## Calculated distance to the site's neighbours and substitution energy of point defects in crystals that contain oxygen

Listed below are the distance to the site's neighbours and substitution energy of 8 point defects in crystals that contain oxygen. All values were calculated with PET-OMat-S in UPET.

| crystal | crystal structure | defect | mean distance to neighbours (Å) | substitution energy (eV) |
|---|---|---|---|---|
| LiSn2SbO6 | R3 | In-doped, cell of 30 atoms | 2.237 | 0.1 |
| ZrHfO4 | P-4m2 | Ti-doped, cell of 24 atoms | 1.887 | 1.5 |
| Al2O3 | R3m | Zn-doped, cell of 35 atoms | 1.969 | 6.0 |
| SiGeO4 | I-4 | Al-doped, cell of 30 atoms | 1.760 | 2.0 |
| ScZnInO4 | R3m | Ge-doped, cell of 28 atoms | 2.032 | 1.4 |
| IrO2 | P4_2/mnm | Sr-doped, cell of 24 atoms | 2.296 | -2.2 |
| ZrO2 | P4_2/nmc | Ru-doped, cell of 48 atoms | 1.969 | 8.7 |
| CdSO4 | Pmn2_1 | In-doped, cell of 24 atoms | 2.434 | 0.7 |

In general, the distance to the site's neighbours is smaller for crystals whose substitution energy is higher. Against this tendency, Ru-doped ZrO2 has a higher substitution energy than Al-doped SiGeO4 (8.7 eV and 2.0 eV) and still a larger distance to the site's neighbours (1.969 Å and 1.760 Å). Ru-doped ZrO2 has the highest substitution energy in the table (8.7 eV), and Sr-doped IrO2 has the lowest substitution energy (-2.2 eV).